Here are the lattice parameter a and shear modulus for 10 crystals of space group I-4. All values were calculated with LDA, using SIESTA.

```
crystal      a (Å)  shear modulus (GPa)
AlCdAgHgTe4  6.351                   16
Al2CuAgS4    5.393                   27
Ca2WMoO8     5.144                   29
LiAl2AgTe4   6.250                   15
Mg2SiGeAs4   5.926                   27
ZnAlCdAgS4   5.586                   23
LiAl2AgSe4   5.835                   17
Na2SbPN4     5.255                   50
Zn2GeSnAs4   5.741                   35
CdCuAgGeTe4  6.241                   17
```

The lowest shear modulus belongs to LiAl2AgTe4, at 15 GPa. The highest belongs to Na2SbPN4, at 50 GPa. On the whole, the lattice parameter a tends to be smaller where the shear modulus is higher. Compare Zn2GeSnAs4 and Al2CuAgS4: the shear modulus is higher for Zn2GeSnAs4 (35 GPa, against 27 GPa), but the lattice parameter a is larger (5.741 Å, against 5.393 Å).